## Computed Poisson's ratio and mean nearest-neighbour distance for crystals of space group C2

With MACE-MPA-0 in MACE 0.3.16, the Poisson's ratio and mean nearest-neighbour distance were calculated for 7 crystals of space group C2. The table collects the results.

```
crystal,Poisson's ratio,mean nearest-neighbour distance (Å)
Na2BiSbO4,0.2503,2.151
Ti5NbC2N2,0.2912,2.098
ZrHfTi2Cr2N6,0.3111,2.091
TaNbN2,0.3129,2.218
Ta3NbGa4O16,0.3157,1.950
ZrHf2Si2GeN8,0.3176,1.817
Cu4PdSn,0.3749,2.661
```

The largest mean nearest-neighbour distance in the table belongs to Cu4PdSn, at 2.661 Å, and the smallest to ZrHf2Si2GeN8, at 1.817 Å. Between mean nearest-neighbour distance and Poisson's ratio there is no evident trend across the listed crystals.